## Formation energy and mean nearest-neighbour distance in crystals of space group R3m that contain cobalt

Calculations with PET-OMat-S in UPET 0.3.1 give the formation energy and mean nearest-neighbour distance of the 7 crystals of space group R3m that contain cobalt shown in the table. The mean atomic mass follows directly from the composition and is not a result of the calculations.

```
crystal      formation energy (eV/atom)  mean atomic mass (u)  mean nearest-neighbour distance (Å)
CoNi3Ag4                           0.28                 83.31                                 2.65
CoNiPdRuSi8                       -0.34                 45.82                                 2.37
Co2Ni3Cu2                          0.03                 60.15                                 2.48
V2CoIrSi8                         -0.28                 48.14                                 2.39
CoCu4AgSn2                         0.10                 82.30                                 2.60
Ti3NbCo8                          -0.27                 59.00                                 2.48
CoCuAgSn                           0.16                 87.26                                 2.62
```

Of the crystals listed, CoNi3Ag4 has the largest mean nearest-neighbour distance (2.65 Å) and CoNiPdRuSi8 the smallest mean nearest-neighbour distance (2.37 Å). Crystals with a larger mean nearest-neighbour distance generally have a higher formation energy.